**Computed mean nearest-neighbour distance, formation energy, density and minimum direct gap for crystals that contain scandium**

Here are 13 crystals that contain scandium, each with its mean nearest-neighbour distance, formation energy, density and minimum direct gap as calculated using r2SCAN in the unnamed plane-wave code.

| crystal | structure | mean nearest-neighbour distance (Å) | formation energy (eV/atom) | density (g/cm³) | minimum direct gap (eV) |
|---|---|---|---|---|---|
| Sc2O3 | R-3 | 2.0581 | -3.78 | 3.7 | 4.69 |
| Sc2O3 | C2/m | 2.0315 | -3.79 | 3.8 | 4.50 |
| ScNbO4 | I4_1/a | 1.9295 | -3.34 | 5.1 | 4.09 |
| ScAlBN3 | P3m1 | 1.7618 | -1.08 | 3.4 | 3.16 |
| ScAl2BN4 | P3m1 | 1.7892 | -1.22 | 3.3 | 2.76 |
| ScBN2 | P3m1 | 1.7399 | -0.88 | 3.5 | 2.33 |
| Sc4Ga3N7 | C2/m | 2.0986 | -1.30 | 5.5 | 1.38 |
| ScAl2GaN4 | P4/mmm | 2.0365 | -1.21 | 4.9 | 1.23 |
| ScInSe2 | R3m | 2.8510 | -1.36 | 5.2 | 1.21 |
| Sc4AlN5 | Immm | 2.1755 | -1.97 | 4.3 | 1.18 |
| Sc2AlN3 | C2/m | 2.1189 | -1.81 | 4.2 | 0.88 |
| ScAuC | P6_3mc | 2.3162 | 0.02 | 9.3 | 0.50 |
| LuScGa6N8 | C2/m | 2.0580 | -0.59 | 7.6 | 0.42 |

A higher density tends to go with a larger mean nearest-neighbour distance in this table. The trend is not without exceptions. The density of ScNbO4 is higher than that of Sc2O3 (R-3), 5.1 g/cm³ compared with 3.7 g/cm³, but the mean nearest-neighbour distance of ScNbO4 is smaller: 1.9295 Å against 2.0581 Å.

The 3 crystals that contain boron have a mean density of 3.4 g/cm³, against 5.4 g/cm³ for the rest. ScAuC has the highest density in the table, 9.3 g/cm³, and ScAl2BN4 the lowest density, 3.3 g/cm³.